Calculated distance to the site's neighbours and change in volume per atom of point defects in crystals that contain aluminium

For this report, the distance to the site's neighbours and change in volume per atom of 13 point defects in crystals that contain aluminium were calculated with PBEsol using CP2K, and the results are collected in the following table.

```
crystal     crystal structure                                           defect  mean distance to neighbours (Å)  change in volume (%)
Al                        fcc                                         6.25% Ta                             2.84                  -0.6
Ba5Al5Pb                P-6m2                       In-doped, cell of 33 atoms                             2.85                   0.6
AlAgS2                   P3m1                                           25% Ge                             2.52                   2.0
AlNi2AuSb2                R3m                       Pb-doped, cell of 24 atoms                             2.63                   1.0
Al2Cu                  I4/mcm                                           25% Ir                             2.55                   2.1
La3Al11                  Immm                                         11.1% Hf                             3.36                  -1.9
Al2Ga3Sb5               I-4m2                                           20% Bi                             2.75                   2.2
Al2CoRu                  R-3m                                           25% Sn                             2.64                   8.3
ZrAlCu                   Imma                                           25% Hf                             3.04                  -0.5
TiTaAl6                P4/mmm                       Hf-doped, cell of 32 atoms                             2.86                   1.1
AlP               zinc blende                       Sb-doped, cell of 54 atoms                             2.58                   1.4
Al2GaAs3                 P3m1                       Sb-doped, cell of 24 atoms                             2.61                   2.1
Al5CuW2                  Cmmm  25% Cr, +1.6% biaxial strain in the (110) plane                             2.81                  -0.5
```

Crystals with a larger change in volume per atom tend to have a smaller distance to the site's neighbours, although this is a general tendency and not a strict rule. When Al2Ga3Sb5 with 20% Bi and Sb-doped AlP are compared, the tendency is reversed: Al2Ga3Sb5 with 20% Bi has the larger change in volume per atom, 2.2 % against 1.4 %, yet its distance to the site's neighbours is larger, 2.75 Å against 2.58 Å. This is not the only exception, as the values for Al2CoRu with 25% Sn and AlAgS2 with 25% Ge show too: at 8.3 %, the change in volume per atom of Al2CoRu with 25% Sn is larger than the 2.0 % of AlAgS2 with 25% Ge, but the distance to the site's neighbours of Al2CoRu with 25% Sn, 2.64 Å, is larger than the 2.52 Å of AlAgS2 with 25% Ge. The two ends of the range of distance to the site's neighbours are La3Al11 with 11.1% Hf, with the largest distance to the site's neighbours of 3.36 Å, and AlAgS2 with 25% Ge, with the smallest distance to the site's neighbours of 2.52 Å.